Below are the net spin moment per atom, Fermi velocity and degree of spin polarisation near the Fermi level of 7 crystals of space group Cmmm. Every value was computed with PBE using SIESTA. The crystal structures were relaxed beforehand with PBEsol.

| crystal | net moment per atom (μB) | mean Fermi velocity (×10⁵ m/s) | degree of spin polarisation (%) |
|---|---|---|---|
| AgRu | 0.4 | 4.0 | 6.32 |
| IrRu | 0.4 | 4.8 | 23.21 |
| MnCu3 | 0.9 | 4.5 | 35.64 |
| MnMo | 0.7 | 4.5 | 39.95 |
| FeCoNi2 | 1.4 | 3.2 | 60.30 |
| FeCo3 | 1.8 | 3.1 | 66.01 |
| CoCu | 0.8 | 3.3 | 66.33 |

There is a general tendency here: where the net spin moment per atom is larger, the degree of spin polarisation near the Fermi level is usually higher as well. This does not hold for FeCoNi2 and CoCu. The net spin moment per atom of FeCoNi2 is larger (1.4 μB against 0.8 μB), but its degree of spin polarisation near the Fermi level of 60.30 % is lower than the 66.33 % of CoCu.